# Crystals of two elements: minimum direct gap and Young's modulus

For 9 crystals of two elements, the minimum direct gap and Young's modulus were calculated with revPBE in GPAW 26.7.0, and the results are collected in the table.

```
crystal	structure	minimum direct gap (eV)	Young's modulus (GPa)
MgTe	wurtzite	2.422	33
PbTe	rock salt	0.879	56
PbSe	rock salt	0.517	65
AlSb	wurtzite	0.967	71
PbS	rock salt	0.586	72
MgO	wurtzite	3.413	124
SiGe	wurtzite	0.380	130
Si3Ge	P-4m2	0.755	140
ZnO	rock salt	1.892	162
```

The Young's modulus ranges from 33 GPa for MgTe to 162 GPa for ZnO. In this table, the minimum direct gap and the Young's modulus show no clear relation to each other.